## Films that contain iron, density of states near the Fermi level and net spin moment per atom

The numbers in this table are calculated, not measured: density of states near the Fermi level and net spin moment per atom for 9 films that contain iron, from PBE runs in FLEUR MaX-R8.1. The structures used here were relaxed with PBEsol first.

```
crystal	crystal structure	film	DOS within 0.2 eV of the Fermi level (states/eV per atom)	net moment per atom (μB)
Al2Fe3Rh5(110)	–	10 Å, Al at the surface	0.77	1.29
FeNi(100)	C2/m	16.2 Å	0.95	1.63
Fe2CoMo(110)	–	8 Å, Mo at the surface	1.22	1.34
Fe2Ni(10-11)	CdI2 type	9.9 Å	1.15	1.98
Fe3Ni2(10-11)	R-3m	9.9 Å	1.17	1.88
FeCo(110)	–	8 Å, Fe at the surface	0.66	2.23
Fe2Co3Mo(010)	–	12 Å, Mo at the surface	1.19	1.46
Fe3Co5Ag2(110)	–	10 Å, Ag at the surface	0.77	1.62
Fe2Au3(111)	–	12 Å, Fe at the surface	1.02	1.20
```

We see no clear connection between density of states near the Fermi level and net spin moment per atom for these crystals. The density of states near the Fermi level runs from 0.66 states/eV per atom for FeCo(110) up to 1.22 states/eV per atom for Fe2CoMo(110).